**Crystals that contain tungsten and their mean nearest-neighbour distance and Poisson's ratio**

UPET calculations with PET-OMat-S supplied the mean nearest-neighbour distance and Poisson's ratio of the 10 crystals that contain tungsten tabulated below.

```
crystal,structure,mean nearest-neighbour distance (Å),Poisson's ratio
WN2,P-6m2,1.65,0.2428
HfWO5,Pm,1.93,0.2765
HfTiW2Si4,Pm,2.52,0.2910
NbW,Cmmm,2.80,0.3772
TiV3W8,P-4m2,2.76,0.3448
HfWO5,Pmm2,1.91,0.3835
Ag4WO4,I4/mmm,2.13,0.4349
Ti3VWC5,R3m,2.14,0.2280
CoNiW2,Pmmm,2.65,0.3300
TaW2CN2,P3m1,2.19,0.2667
```

Sorting the table by mean nearest-neighbour distance does not bring the Poisson's ratios into any clear order. In this set the Poisson's ratio is highest for Ag4WO4 (0.4349) and lowest for Ti3VWC5 (0.2280).

Close in mean nearest-neighbour distance at 1.93 Å and 1.91 Å, HfWO5 (Pm) and HfWO5 (Pmm2) stand well apart in Poisson's ratio, at 0.2765 and 0.3835. Split by whether they contain oxygen, the crystals give mean Poisson's ratios of 0.3650 for the 3 that do and 0.2972 for the others.